**Density of states near the Fermi level and minimum optical phonon frequency of crystals of space group P4/mmm**

The table lists the density of states near the Fermi level and minimum optical phonon frequency of 11 crystals of space group P4/mmm, calculated with PBE in CP2K 2026.2.

| crystal | DOS within 0.2 eV of the Fermi level (states/eV per atom) | min. optical phonon at Γ (cm⁻¹) |
|---|---|---|
| ScBN2 | 0.174 | −739.1 |
| LaTiSeO2 | 0.362 | −156.5 |
| Ti2InS4I | 0.804 | −93.5 |
| LaPt2Sn | 0.482 | −31.4 |
| BaCaCu2Se4 | 0.308 | 30.4 |
| NiAuSi4 | 0.392 | 36.8 |
| TaAl2W | 0.606 | 72.7 |
| CoIrSi2 | 0.796 | 85.8 |
| SrCa | 1.268 | 107.6 |
| PtMo | 0.903 | 129.2 |
| CuMo | 0.704 | 153.5 |

The highest minimum optical phonon frequency is found for CuMo and the lowest for ScBN2, with 153.5 cm⁻¹ and −739.1 cm⁻¹. The density of states near the Fermi level and the minimum optical phonon frequency mostly rise together across the table. One exception is Ti2InS4I. It has a higher density of states near the Fermi level than NiAuSi4, 0.804 states/eV per atom against 0.392 states/eV per atom, but a lower minimum optical phonon frequency, −93.5 cm⁻¹ against 36.8 cm⁻¹. A further exception: SrCa has a higher density of states near the Fermi level than CuMo (1.268 states/eV per atom against 0.704 states/eV per atom), while the minimum optical phonon frequency of SrCa (107.6 cm⁻¹) is lower than that of CuMo (153.5 cm⁻¹).

Imaginary phonon frequencies are listed here as negative numbers. Where one occurs, the structure is not stable in the form considered.